## A table of crystals that contain germanium: density, density of states near the Fermi level and mean nearest-neighbour distance

Using LDA in SIESTA 5.4.2, we calculated the density, density of states near the Fermi level and mean nearest-neighbour distance of 14 crystals that contain germanium, and the results are collected in the table below. The mean atomic mass needs no calculation of this kind, as it follows from the formula alone.

```
crystal,structure,mean atomic mass (u),density (g/cm³),DOS within 0.2 eV of the Fermi level (states/eV per atom),mean nearest-neighbour distance (Å)
CdGeN2,R-3m,53.3,5.708,0.17,1.867
Au4GeC2,R3m,126.4,13.801,0.40,2.272
Ni3Mo3SiGe2,P-6,70.8,9.198,0.82,2.364
CoNiGe2,P2_1,65.7,9.068,0.50,2.372
CoPdGe2,P2_1,77.7,9.533,0.52,2.392
Ru4SiGe,P4/mmm,84.2,9.485,1.27,2.406
TiNiGe2,Pmn2_1,63.0,7.418,0.45,2.428
Ni2Ir4Ge3,Amm2,122.7,15.336,0.72,2.470
Tl4GeC2,R3m,130.6,9.950,0.38,2.484
TaGe,P6_3/mmc,126.8,10.038,0.80,2.518
Ge2Pb3C,I-4m2,129.8,8.074,0.29,2.546
SiGeSn2,P3m1,84.5,5.124,0.23,2.570
Li2AgGe,Heusler,48.6,5.796,0.27,2.625
MgZnGeSb2,P-6m2,81.2,5.266,0.36,2.646
```

As a loose trend, the density is higher in those crystals whose density of states near the Fermi level is higher. One pair that breaks the pattern is Ni3Mo3SiGe2 and Au4GeC2. Although Ni3Mo3SiGe2 has a higher density of states near the Fermi level (0.82 states/eV per atom, compared with 0.40 states/eV per atom for Au4GeC2), its density is lower (9.198 g/cm³, compared with 13.801 g/cm³). Ru4SiGe has the highest density of states near the Fermi level in the table, 1.27 states/eV per atom, and CdGeN2 the lowest density of states near the Fermi level, 0.17 states/eV per atom.

LDA typically predicts slightly smaller volumes than experiment, and hence slightly higher densities.